## Mean nearest-neighbour distance, layer spacing and energy above the bulk of sheets that contain tellurium

For this table I ran UPET 0.3.1 with PET-OMAD-S+D3(BJ) on 16 sheets that contain tellurium and took their mean nearest-neighbour distance, layer spacing and energy above the bulk from the output.

```
crystal          form  mean nearest-neighbour distance (Å)  layer spacing (Å)  energy above the bulk (J/m²)
TaIrTe4      2 layers                                 2.69               6.31                         1.006
Mo5Te3Se7    2 layers                                 2.54               6.40                         0.914
WMoTeSe3     2 layers                                 2.54               6.42                         0.943
In2TeSe      2 layers                                 2.71               8.25                         0.504
Al2TeSe      2 layers                                 2.53               8.31                         0.411
Sb2TeSeS     2 layers                                 2.79               9.28                         0.705
BiSb3Te2Se4  2 layers                                 2.83               9.36                         0.722
Bi2TeSe2     2 layers                                 2.91               9.42                         0.678
Sb2TeSe2     2 layers                                 2.88               9.43                         0.745
BiAsTe2Se    3 layers                                 2.88               9.48                         0.784
BiSb3Te3Se3  2 layers                                 2.85               9.51                         0.724
Bi3SbTe3Se3  2 layers                                 2.89               9.73                         0.687
Sb2Te3       3 layers                                 3.00               9.74                         0.821
BiSb5Te9     2 layers                                 2.99               9.79                         0.804
BiSbTe3      2 layers                                 3.02               9.86                         0.767
Bi2Te3       3 layers                                 3.06               9.92                         0.709
```

TaIrTe4 comes out on top in energy above the bulk at 1.006 J/m², while Al2TeSe sits at the bottom with 0.411 J/m². In this table, layer spacing does not follow energy above the bulk in any consistent direction.